We consider 15 crystals that contain tin. Their Grüneisen parameter, elastic constant C33 and c-axis thermal expansion coefficient at 300 K were computed in UPET at the PET-OMAD-S level and are listed below.

```
crystal     structure  Grüneisen parameter at 300 K  C33 (GPa)  c-axis thermal expansion coefficient at 300 K (×10⁻⁶/K)
Cs2HgSnTe4      I-42m                           1.6      39.75                                                    20.64
Cd3SnSe4       P4/mmm                           2.0     123.46                                                    17.54
SnPbTe2          R-3m                           3.0      52.21                                                    99.78
Si2Sn            P3m1                           0.4     126.31                                                     2.66
Si3Sn            P3m1                           0.4     147.34                                                    −2.72
Mg2SnS3         P-3m1                           1.8     126.21                                                    17.56
SnO2         I4_1/amd                           0.8     195.14                                                    15.94
SnTe              R3m                           1.4      55.61                                                    16.15
Ti2Sn        P6_3/mmc                           2.1     273.55                                                    17.21
SnC          wurtzite                           0.8     277.59                                                     6.25
Cd3SnTe4       P4/mmm                           2.0     102.35                                                    19.85
KSnP           P6_3mc                           0.4      49.33                                                   −38.34
K2HgSnTe4       I-42m                           1.2      44.06                                                    30.96
NaSnN          P6_3mc                           1.2      95.93                                                    31.04
PbSnS2           R-3m                           2.9      71.06                                                    23.57
```

A trend is visible. Crystals with a larger Grüneisen parameter mostly show a larger c-axis thermal expansion coefficient at 300 K. Not every pair follows this. Ti2Sn has a Grüneisen parameter of 2.1, and NaSnN one of 1.2. The c-axis thermal expansion coefficient at 300 K of Ti2Sn is smaller, however, at 17.21 ×10⁻⁶/K compared with 31.04 ×10⁻⁶/K.